Band gap and bulk modulus of crystals of two elements

The table below lists the band gap and bulk modulus of 9 crystals of two elements, as calculated with LDA in the unnamed plane-wave code.

```
crystal	band gap (eV)	bulk modulus (GPa)
InSe (P-6m2)	0.2	28
Zr2Ir (I4/mcm)	0.0	148
K2Te (antifluorite)	2.1	17
Nb2O5 (C2/m)	2.0	185
Be3N2 (Ia-3)	3.3	234
SiO2 (I-42d)	5.8	20
LiB (P6_3/mmc)	0.0	63
MgO (P6_3/mmc)	3.5	142
TiAl3 (I4/mmm)	0.0	117
```

The 3 crystals that contain oxygen have a mean band gap of 3.8 eV, compared with 0.9 eV for the remainder. Comparing the band gap with the bulk modulus across the table reveals no consistent pattern.